C-axis Drude plasma energy, product of resistivity and mean free path and Fermi velocity for crystals of space group P4/mmm

We calculated the c-axis Drude plasma energy, product of resistivity and mean free path and Fermi velocity of 8 crystals of space group P4/mmm with AM05, using VASP, and the results are listed below. The mean atomic mass in the table is not a calculated result. It follows directly from the formula.

```
crystal  c-axis Drude plasma energy (eV)  mean atomic mass (u)  resistivity × mean free path (×10⁻¹⁶ Ω m²)  mean Fermi velocity (×10⁵ m/s)
NiCu                                5.27                    61                                        6.63                             2.8
CuAu                                8.42                   130                                        8.63                             9.7
AgAu                                8.40                   152                                        9.33                            12.0
NiRu                                7.12                    80                                        4.34                             3.7
ZnNi                                7.89                    62                                        9.74                             7.3
AlNi                                7.29                    43                                        7.33                             7.1
AuPd                                6.17                   152                                        9.12                             5.2
NbRh                                7.86                    98                                        5.62                             6.2
```

Among these crystals, ZnNi has the largest product of resistivity and mean free path (9.74 ×10⁻¹⁶ Ω m²) and NiRu the smallest (4.34 ×10⁻¹⁶ Ω m²). Crystals with a higher Fermi velocity tend to have a larger product of resistivity and mean free path as well, though not in every case. Compare AlNi with AuPd: AlNi has a higher Fermi velocity (7.1 ×10⁵ m/s versus 5.2 ×10⁵ m/s), and still its product of resistivity and mean free path of 7.33 ×10⁻¹⁶ Ω m² is smaller than the 9.12 ×10⁻¹⁶ Ω m² of AuPd.